## Calculated mean nearest-neighbour distance, density and formation energy of crystals of space group I-4m2

For 17 crystals of space group I-4m2, the mean nearest-neighbour distance, density and formation energy were calculated with MACE-MPA-0 using MACE 0.3.16, and the results are given below. The mean atomic mass is taken from the formula rather than from the calculations.

```
crystal	mean atomic mass (u)	mean nearest-neighbour distance (Å)	density (g/cm³)	formation energy (eV/atom)
SiPb	117.64	2.9025	7.916	0.559
GePb	139.91	2.9851	8.856	0.272
InGe	93.72	2.8766	6.669	0.180
Si3Ge5Pb2	86.18	2.4931	5.668	0.176
SnPb	162.95	3.1701	8.793	0.095
GeAs2Te2S2	77.40	2.6939	5.396	0.088
Si5GeC4	26.11	1.9507	3.565	-0.083
GaIn2P3	65.38	2.4996	4.391	-0.279
SrNiWAs2	96.00	2.6478	7.834	-0.433
SmGa3Au	111.30	2.6694	9.313	-0.581
ScBS3	30.39	2.2011	2.860	-0.941
Hf2Ti2CN	79.79	2.1449	9.190	-0.951
SnSbO4	50.74	2.1093	5.645	-1.553
LaTaGe2O8	49.43	1.8585	6.319	-2.461
HfNbSiGeO8	41.68	1.7734	6.106	-2.744
ZrNbSi2O8	30.69	1.7261	4.587	-2.993
LaTi2TaO8	45.30	1.8990	5.592	-3.107
```

SiPb has the highest formation energy, 0.559 eV/atom, while LaTi2TaO8 has the lowest, -3.107 eV/atom. Across the table, the mean nearest-neighbour distance tends to be larger in crystals whose formation energy is higher. Si3Ge5Pb2 departs from this pattern relative to SmGa3Au. Its formation energy is higher, 0.176 eV/atom against -0.581 eV/atom, while its mean nearest-neighbour distance is smaller, 2.4931 Å against 2.6694 Å.